# Computed net spin moment per atom and band gap on the k-point mesh of crystals of space group R-3c

Calculated net spin moment per atom and band gap on the k-point mesh are given here for 6 crystals of space group R-3c. The method is r2SCAN, and the program is VASP. The crystal structures had been relaxed beforehand with PBE+U. Zero stands for any gap under 0.1 eV. No calculation enters the mean atomic mass. It is fixed by the composition.

```
crystal    mean atomic mass (u)  net moment per atom (μB)  gap on the k-point mesh (eV)
Ca3InCoO6                  35.5                     0.000                           2.2
Ca3InNiO6                  35.4                     0.091                           0.0
Mg3FeCoO6                  25.8                     0.454                           1.2
Ca3FeRuO6                  33.9                     0.545                           0.0
Sr3FeRuO6                  46.9                     0.545                           0.0
Ba3FeRuO6                  60.4                     0.546                           0.0
```

In most pairs of crystals, the one with the larger band gap on the k-point mesh has the smaller net spin moment per atom. The tendency fails for Mg3FeCoO6 and Ca3InNiO6. The band gap on the k-point mesh is 1.2 eV for Mg3FeCoO6 and 0.0 eV for Ca3InNiO6. The net spin moment per atom is 0.454 μB for Mg3FeCoO6 and 0.091 μB for Ca3InNiO6, so that of Mg3FeCoO6 is larger. Of the crystals in the table, Ba3FeRuO6 has the largest net spin moment per atom, at 0.546 μB. The smallest net spin moment per atom belongs to Ca3InCoO6, at 0.000 μB. In the table, 3 crystals contain ruthenium. Their mean net spin moment per atom is 0.545 μB, against 0.182 μB for the rest.